## Calculated change in volume per atom and distance to the site's neighbours across point defects in crystals that contain selenium

Calculations with SOGGA in VASP supply the change in volume per atom and distance to the site's neighbours of 7 point defects in crystals that contain selenium, which the following table sets side by side.

```
crystal     crystal structure                      defect  change in volume (%)  mean distance to neighbours (Å)
Bi2SeO2                I4/mmm  Ta-doped, cell of 25 atoms                 2.939                             1.94
Cu2ZnSnSe4                I-4   B-doped, cell of 32 atoms                −4.812                             2.11
InCuSe2                 I-42d  Be-doped, cell of 32 atoms                −0.349                             2.25
MgCr5Se8                F-43m   V-doped, cell of 28 atoms                 0.086                             2.42
Zn3Cd2Se4S                R3m  Mg-doped, cell of 40 atoms                −0.434                             2.47
In2CuAsSe2              I-4m2  Br-doped, cell of 30 atoms                 1.965                             2.78
PbSe                rock salt                    6.25% Na                −1.284                             3.01
```

The distance to the site's neighbours and the change in volume per atom show no clear relation in this table. Ta-doped Bi2SeO2 has the largest change in volume per atom in the table, 2.939 %, while B-doped Cu2ZnSnSe4 has the smallest, −4.812 %.